Calculated volume per atom and band gap of crystals of space group P1 that contain sulfur

The table lists the volume per atom and band gap of 9 crystals of space group P1 that contain sulfur, calculated with PBEsol in VASP.

```
crystal	volume per atom (Å³)	band gap (eV)
WMoS3O	15.4	0.000
Al4Cu4TeSe3S4	20.3	1.227
Al2Cu2TeSeS2	20.9	1.142
ZnCu2SnSe3S	21.8	0.000
In2Cu2TeSeS2	23.6	0.000
Si3SnSe4S4	25.1	1.678
Zn12Te10SeS	26.6	1.129
Mg5ZnHg2Te4S4	27.4	0.470
Cd10Hg2Te10SeS	32.9	0.257
```

Here the band gap says little about the volume per atom. The mean volume per atom is 25.3 Å³ among the 6 crystals that contain tellurium and 20.8 Å³ among the rest. The volume per atom ranges from 15.4 Å³ for WMoS3O to 32.9 Å³ for Cd10Hg2Te10SeS.